## Table of formation energy, band gap and lattice parameter a for crystals of space group P4mm that contain oxygen

The table lists the formation energy, band gap and lattice parameter a of 9 crystals of space group P4mm that contain oxygen, calculated with LDA in the unnamed code. Mean atomic masses follow directly from the formulas and are not calculation results.

```
crystal    mean atomic mass (u)  formation energy (eV/atom)  band gap (eV)  a (Å)
Sr2TiSnO6                  43.8                      -3.039          3.138  5.552
Ba2TiSnO6                  53.7                      -3.045          2.807  5.650
HfPbO3                     86.7                      -2.803          2.148  4.065
PbZrO3                     69.3                      -2.757          2.104  4.078
MgSnO2                     43.8                      -1.993          1.460  3.792
SnPbO3                     74.8                      -1.666          1.453  4.036
ZnSnO2                     54.0                      -1.331          1.451  3.795
CdSnO2                     65.8                      -1.183          0.395  3.856
CuSnO2                     53.6                      -1.013          0.000  3.740
```

Across the table, a larger lattice parameter a generally occurs with a lower formation energy. Compared with MgSnO2, CdSnO2 has a larger lattice parameter a (3.856 Å versus 3.792 Å) and yet a higher formation energy (-1.183 eV/atom versus -1.993 eV/atom). For MgSnO2 and CuSnO2, the lattice parameter a is almost the same, 3.792 Å and 3.740 Å, whereas the formation energy is clearly different, -1.993 eV/atom and -1.013 eV/atom. Values of lattice parameter a range from 3.740 Å for CuSnO2 to 5.650 Å for Ba2TiSnO6.